Below you find the formation energy, density and volume per atom for 7 crystals of space group P3m1. The numbers are calculated values. We used MACE-MPA-0+D3(BJ) in MACE. Unlike the other columns, the mean atomic mass depends only on the formula.

```
crystal,formation energy (eV/atom),mean atomic mass (u),density (g/cm³),volume per atom (Å³)
LaLuO3,-3.710,72,8.39,14.325
ZnHgO2,-0.911,74,8.41,14.703
MgZn5S6,-0.969,45,3.77,19.968
Zn5CdS6,-0.823,53,4.29,20.373
MgZnHg2S4,-0.669,77,5.49,23.397
Al2SbAs,-0.223,63,4.08,25.532
MgZnPI,-0.507,62,3.89,26.436
```

Of all crystals here, MgZnPI has the largest volume per atom: 26.436 Å³. LaLuO3 has the smallest volume per atom: 14.325 Å³. In most cases a higher formation energy goes with a larger volume per atom. Take ZnHgO2 and MgZn5S6. The formation energy of ZnHgO2 is higher, -0.911 eV/atom against -0.969 eV/atom. But its volume per atom is smaller, 14.703 Å³ against 19.968 Å³. Among the crystals that contain magnesium, 3 in all, the mean volume per atom is 23.267 Å³. Among the others it is 18.733 Å³.